**The minimum direct gap and effective electron mass of crystals that contain scandium from calculation**

Each of the 9 crystals that contain scandium in the table has been treated with r2SCAN in the unnamed code, and the minimum direct gap and effective electron mass given there are the results of these calculations. Before these calculations, all structures were relaxed with PBEsol.

```
crystal          minimum direct gap (eV)  electron mass (mₑ)
ScAl2GaO6 (Cm)                     4.841                0.41
LuScTa2O8 (Cm)                     4.263                1.89
ScGaO3 (C2/m)                      4.185                0.46
ScZnAlO4 (R3m)                     3.829                0.43
SrSc2ZrO6 (R32)                    3.718                0.76
SrSc2HfO6 (R32)                    3.537                0.56
KScTi2O6 (Amm2)                    3.474                3.52
ScInN2 (R-3m)                      3.103                0.73
Sc4InN5 (C2/m)                     1.682                0.42
```

The minimum direct gap gives little indication of the effective electron mass here. Consider LuScTa2O8 and ScGaO3. Their minimum direct gap is practically the same, 4.263 eV against 4.185 eV, but their effective electron mass is not, at 1.89 mₑ against 0.46 mₑ. The largest effective electron mass in the table, 3.52 mₑ, belongs to KScTi2O6, whereas ScAl2GaO6 has the smallest, 0.41 mₑ.